**Computed formation energy and mean nearest-neighbour distance, crystals that contain nickel**

The table lists the formation energy and mean nearest-neighbour distance of 9 crystals that contain nickel, calculated with PBE in GPAW 26.7.0. The mean atomic mass follows directly from the formula and is not a calculated value.

```
crystal	formation energy (eV/atom)	mean atomic mass (u)	mean nearest-neighbour distance (Å)
InCoNi (P6_3/mmc)	0.198	77	2.5337
Ni2Mo (I4/mmm)	-0.017	71	2.5249
Ni2TeSe (P-6m2)	-0.190	81	2.5697
CoNiSi2Ge2 (P4mm)	-0.286	53	2.3783
ZrNiGe2 (Immm)	-0.301	74	2.4736
Ni3Si2Ge (Pmm2)	-0.350	51	2.3469
CoNi3Si8 (Cmmm)	-0.401	38	2.3282
AlNi (C2/m)	-0.473	43	2.4684
NiRuSi2 (P2_1)	-0.578	54	2.3887
```

Of these, InCoNi has the highest formation energy (0.198 eV/atom) and NiRuSi2 the lowest formation energy (-0.578 eV/atom). Crystals with a higher mean atomic mass mostly have a higher formation energy. An exception: NiRuSi2 has a higher mean atomic mass than Ni3Si2Ge (54 u against 51 u), and still its formation energy of -0.578 eV/atom is lower than that of Ni3Si2Ge, -0.350 eV/atom. For the 4 crystals that contain silicon, the mean formation energy is -0.404 eV/atom. For the rest it is -0.157 eV/atom.